Comparison of crystals that contain germanium by effective electron mass and band gap

Listed are 10 crystals that contain germanium together with their effective electron mass and band gap. The numbers come from calculations with PBEsol, run in SIESTA. Be aware that the structures were not relaxed with the same method. The relaxation was done earlier with r2SCAN. Unlike the other columns, the mean atomic mass comes from the formula alone and needs no calculation.

| crystal | structure | electron mass (mₑ) | band gap (eV) | mean atomic mass (u) |
|---|---|---|---|---|
| Li2GeF6 | P321 | 0.8 | 6.35 | 22.3 |
| Si3GeO8 | P1 | 1.0 | 5.20 | 23.7 |
| ZrSi2GeO8 | C2 | 0.7 | 4.60 | 29.0 |
| Sc2SiGeO7 | Cm | 2.1 | 4.37 | 27.5 |
| ZrSi3Ge2N8 | Pm | 0.7 | 2.38 | 30.9 |
| Zr3Ge3N8 | R3 | 1.6 | 2.14 | 43.1 |
| Zn2GeSnO6 | R3 | 0.2 | 1.86 | 41.8 |
| ZrHfGe2O6 | Pmm2 | 0.6 | 1.39 | 51.1 |
| MgGe2SnN4 | Cm | 0.5 | 0.83 | 43.0 |
| Mg2Ge2Sb3P | C2 | 0.1 | 0.48 | 73.8 |

At 2.1 mₑ, Sc2SiGeO7 tops the table in effective electron mass, while Mg2Ge2Sb3P sits at the bottom with 0.1 mₑ. As a rough rule in this set, the larger the effective electron mass, the larger the band gap, with some pairs breaking the pattern. The trend does not hold for Sc2SiGeO7 compared with Li2GeF6. Although Sc2SiGeO7 has the larger effective electron mass, 2.1 mₑ against 0.8 mₑ, its band gap of 4.37 eV is smaller than the 6.35 eV of Li2GeF6.